A table of crystals that contain arsenic with elastic constant C12, mean nearest-neighbour distance and density

The elastic constant C12, mean nearest-neighbour distance and density below are computed values. We got them with r2SCAN in the unnamed code, for 14 crystals that contain arsenic.

| crystal | C12 (GPa) | mean nearest-neighbour distance (Å) | density (g/cm³) |
|---|---|---|---|
| ThAs (CsCl type) | 69.2 | 3.1614 | 10.479 |
| NbAs (WC type) | 97.9 | 2.6283 | 7.918 |
| CdAs2 (I4_122) | 38.5 | 2.5358 | 5.708 |
| Ga2InAs3 (P6_3mc) | 42.0 | 2.4857 | 5.382 |
| Ga5InAs6 (P3m1) | 43.5 | 2.4708 | 5.336 |
| AlIn3Sb3As (R3m) | 33.2 | 2.6473 | 5.285 |
| AlB2Sb2As (P3m1) | 40.8 | 2.2414 | 5.124 |
| Ga4SbAs2P (P3m1) | 43.8 | 2.4499 | 5.121 |
| In3AsP2 (I-4m2) | 28.3 | 2.5773 | 5.000 |
| In3AsP2 (P3m1) | 43.0 | 2.5709 | 5.000 |
| Cu3AsS4 (I-42m) | 66.8 | 2.2676 | 4.513 |
| CsBa2AsBr2 (P-6m2) | 17.7 | 3.4214 | 4.291 |
| Rb5Ca2As3 (I4/mmm) | 14.3 | 3.3802 | 3.360 |
| NaMgAs (P4/nmm) | 4.9 | 2.7740 | 2.957 |

For the elastic constant C12, the two ends are NbAs at 97.9 GPa and NaMgAs at 4.9 GPa. Now compare the elastic constant C12 with the density. A higher elastic constant C12 mostly comes with a higher density. Here's an exception. The elastic constant C12 of Cu3AsS4, 66.8 GPa, is higher than the 38.5 GPa of CdAs2. Even so, the density of Cu3AsS4 is lower: 4.513 g/cm³, where CdAs2 has 5.708 g/cm³.